For 13 films that contain antimony, the mean nearest-neighbour distance and surface energy were calculated with PET-MAD-S 1.6, using UPET, and are collected in the following table.

<table>
<tr><th>crystal</th><th>crystal structure</th><th>film</th><th>mean nearest-neighbour distance (Å)</th><th>surface energy (J/m²)</th></tr>
<tr><td>La4BiSb(100)</td><td>I4mm</td><td>9.4 Å</td><td>3.254</td><td>0.84</td></tr>
<tr><td>CaAgSb(010)</td><td>Pnma</td><td>6.8 Å</td><td>2.918</td><td>0.83</td></tr>
<tr><td>CdSnBiSb(11-20)</td><td>R3m</td><td>7.0 Å</td><td>2.831</td><td>0.43</td></tr>
<tr><td>GaSb(100)</td><td>I-4m2</td><td>8.3 Å</td><td>2.789</td><td>0.49</td></tr>
<tr><td>AlIn2Sb3(010)</td><td>Imm2</td><td>20.3 Å</td><td>2.724</td><td>0.46</td></tr>
<tr><td>GaInSb2(11-20)</td><td>R3m</td><td>4.5 Å</td><td>2.663</td><td>0.41</td></tr>
<tr><td>Li2InSbSe4(100)</td><td>I-4m2</td><td>5.6 Å</td><td>2.626</td><td>0.15</td></tr>
<tr><td>In3SbP2(010)</td><td>Imm2</td><td>6.4 Å</td><td>2.586</td><td>0.74</td></tr>
<tr><td>AlGaSbAs(11-20)</td><td>P3m1</td><td>4.2 Å</td><td>2.459</td><td>0.47</td></tr>
<tr><td>Al3Ga2SbAs4(11-20)</td><td>R3m</td><td>8.2 Å</td><td>2.453</td><td>0.71</td></tr>
<tr><td>Ga3SbP2(11-20)</td><td>P3m1</td><td>4.0 Å</td><td>2.355</td><td>0.53</td></tr>
<tr><td>AlGaIn3Sb3N2(010)</td><td>Cm</td><td>4.0 Å</td><td>2.172</td><td>0.27</td></tr>
<tr><td>B2SbAs(11-20)</td><td>R3m</td><td>5.3 Å</td><td>2.023</td><td>1.30</td></tr>
</table>

The mean nearest-neighbour distance is largest for La4BiSb(100) (3.254 Å) and smallest for B2SbAs(11-20) (2.023 Å). No clear tendency is found when the mean nearest-neighbour distance is compared with the surface energy in this set.